This table gives the volume per atom, degree of spin polarisation near the Fermi level, Fermi velocity and net spin moment per atom for 6 crystals that contain nickel. The values come from calculations with LAK, done in VASP 6.6.1.

| crystal | structure | volume per atom (Å³) | degree of spin polarisation (%) | mean Fermi velocity (×10⁵ m/s) | net moment per atom (μB) |
|---|---|---|---|---|---|
| CoNi2Pt | C2/m | 12.722 | 65.00 | 3.468 | 1.010 |
| FeNi3 | Cu3Au type | 11.475 | 55.53 | 3.890 | 1.372 |
| MnNi2Pt | C2/m | 13.500 | 58.33 | 3.657 | 1.437 |
| Fe2Ni | antifluorite | 14.532 | 60.30 | 4.081 | 2.287 |
| GaNi3 | Cu3Au type | 11.675 | 43.28 | 3.192 | 0.270 |
| FeNi2Pt | C2/m | 13.001 | 71.10 | 2.838 | 1.298 |

At the top of the range in volume per atom stands Fe2Ni, with 14.532 Å³. At the bottom stands FeNi3, with 11.475 Å³. The volume per atom and the net spin moment per atom tend to rise together. Where the volume per atom is larger, the net spin moment per atom is mostly larger too. Compare CoNi2Pt with FeNi3. The volume per atom is larger for CoNi2Pt (12.722 Å³) than for FeNi3 (11.475 Å³). Still, the net spin moment per atom of CoNi2Pt is smaller, at 1.010 μB against 1.372 μB.